Listed below are the mean nearest-neighbour distance, elastic constant C11, elastic constant C33 and elastic constant C12 of 11 crystals of three elements, each computed at the PET-OMat-S level with UPET.

| crystal | mean nearest-neighbour distance (Å) | C11 (GPa) | C33 (GPa) | C12 (GPa) |
|---|---|---|---|---|
| ScBN2 (R-3m) | 1.9801 | 242 | 575.3 | 343 |
| Nb3CrN4 (R-3m) | 2.1619 | 433 | 329.1 | 190 |
| GaAlSb2 (P-4m2) | 2.6947 | 92 | 75.4 | 18 |
| ZrHfC2 (P4/mmm) | 2.3384 | 437 | 471.8 | 141 |
| Mn3CoSi4 (R3) | 2.2855 | 329 | 350.6 | 87 |
| CoNi2Pt3 (P4/mmm) | 2.6395 | 349 | 253.2 | 106 |
| YMn2Sb2 (P-3m1) | 2.7856 | 82 | 73.8 | 35 |
| Al3Ni2Cu3 (P4mm) | 2.4890 | 126 | 199.9 | 149 |
| Ba2FeTe3 (P-6) | 2.8632 | 36 | 20.5 | 26 |
| Nb4CrN5 (I4/mmm) | 2.1498 | 449 | 485.6 | 284 |
| NbMnB (P-62m) | 2.2910 | 475 | 446.8 | 142 |

Among these crystals, the mean nearest-neighbour distance reached its maximum of 2.8632 Å for Ba2FeTe3 and its minimum of 1.9801 Å for ScBN2. In most cases, a higher elastic constant C33 was accompanied by a smaller mean nearest-neighbour distance. An exception was ZrHfC2, whose elastic constant C33 of 471.8 GPa exceeded the 329.1 GPa of Nb3CrN4, while its mean nearest-neighbour distance of 2.3384 Å was larger than the 2.1619 Å of Nb3CrN4.